Table of Young's modulus and elastic constant C33 for crystals that contain phosphorus

For 13 crystals that contain phosphorus, the table gives the Young's modulus and elastic constant C33 as calculated with PET-OMat-S in UPET.

| crystal | structure | Young's modulus (GPa) | C33 (GPa) |
|---|---|---|---|
| Ta3Nb5P8 | P3m1 | 296.4 | 438.6 |
| Re3P | I-42m | 240.1 | 385.0 |
| Li2MnCoP2 | P-4m2 | 113.8 | 105.5 |
| Al3As2P | I-4m2 | 104.6 | 109.7 |
| Al4As3P | I-42m | 103.3 | 108.2 |
| Ga3In2P5 | R3m | 97.6 | 142.2 |
| CaLiP | P-62m | 91.4 | 114.9 |
| AlIn7P8 | P-42m | 83.7 | 90.2 |
| Ga2In3As3P2 | R3m | 75.3 | 111.7 |
| In6SbAsP2N2 | P3m1 | 60.8 | 118.1 |
| CuPbP2 | I-42d | 48.1 | 79.1 |
| YTaP2Cl2 | R-3m | 45.1 | 62.8 |
| Li2FeP2Te6 | P312 | 31.7 | 31.4 |

Where the elastic constant C33 is higher, the Young's modulus is mostly higher as well. Compared with Li2MnCoP2, In6SbAsP2N2 has the higher elastic constant C33 (118.1 GPa against 105.5 GPa), yet its Young's modulus is lower, at 60.8 GPa against 113.8 GPa. The Young's modulus is highest for Ta3Nb5P8 (296.4 GPa) and lowest for Li2FeP2Te6 (31.7 GPa).